## Computed density, formation energy and volume per atom of crystals of two elements

Here we have 9 crystals of two elements. Their density, formation energy and volume per atom were computed with PBEsol, using VASP. The mean atomic mass column is not a result of the calculations but follows from the formula.

```
crystal          density (g/cm³)  mean atomic mass (u)  formation energy (eV/atom)  volume per atom (Å³)
LiSe (P6_3/mmc)            3.804                  43.0                      −0.889                 18.75
WS3 (P4/ncc)               4.830                  70.0                      −0.331                 24.06
SiGe7 (Amm2)               4.972                  67.1                       0.005                 22.40
BiAs7 (R3m)                6.541                  91.7                       0.049                 23.27
ZnAg3 (Imm2)              10.118                  97.2                      −0.036                 15.96
In3W (Fm-3m)              10.635                 132.1                       0.884                 20.62
WSi (CsCl type)           12.618                 106.0                       0.052                 13.94
Nb3W2 (Fmmm)              12.896                 129.3                      −0.034                 16.65
PtRu5 (R32)               14.290                 116.7                       0.005                 13.56
```

The volume per atom runs from 13.56 Å³ for PtRu5 up to 24.06 Å³ for WS3. If you compare crystals two at a time, the one with the higher density mostly has the smaller volume per atom. The tendency does not hold for BiAs7 compared with LiSe. Although the density of BiAs7 is higher, at 6.541 g/cm³ against 3.804 g/cm³, its volume per atom of 23.27 Å³ is larger than the 18.75 Å³ of LiSe. BiAs7 is denser than LiSe even though it has the larger volume per atom. The reason is that its atoms are heavier on average, 91.7 u against 43.0 u.